### Results for films with (11-20) faces that contain iodine: band gap and surface energy

This table holds band gap and surface energy of 10 films with (11-20) faces that contain iodine, each computed with PBE using Quantum ESPRESSO 7.5.

| crystal | crystal structure | film | band gap (eV) | surface energy (J/m²) |
|---|---|---|---|---|
| NiHI(11-20) | P6_3/mmc | 6.6 Å | 0.000 | 0.21 |
| LiNiIO6(11-20) | P312 | 5.0 Å | 0.000 | 1.19 |
| Y3C2I(11-20) | P-3m1 | 3.7 Å | 0.000 | 0.89 |
| PdPtSbI(11-20) | P3m1 | 4.2 Å | 0.000 | 0.27 |
| Ni2AsI(11-20) | P-6m2 | 3.7 Å | 0.000 | 0.12 |
| Li4IN(11-20) | R-3m | 3.9 Å | 1.369 | 0.14 |
| Cs2PtI3Cl3(11-20) | R3m | 8.0 Å | 1.428 | 0.06 |
| CuAuI2(11-20) | P3m1 | 6.7 Å | 1.701 | -0.03 |
| CdHgAsI(11-20) | R3m | 4.6 Å | 1.969 | 0.09 |
| Tl3ICl2(11-20) | P-6m2 | 6.9 Å | 2.458 | 0.11 |

The band gap tends to fall as the surface energy rises, with some exceptions. Not every pair follows this. For Tl3ICl2(11-20) the surface energy is 0.11 J/m², for Cs2PtI3Cl3(11-20) it is 0.06 J/m², yet the band gap of Tl3ICl2(11-20), at 2.458 eV, is larger than the 1.428 eV of Cs2PtI3Cl3(11-20). The surface energy ranges from -0.03 J/m² for CuAuI2(11-20) to 1.19 J/m² for LiNiIO6(11-20).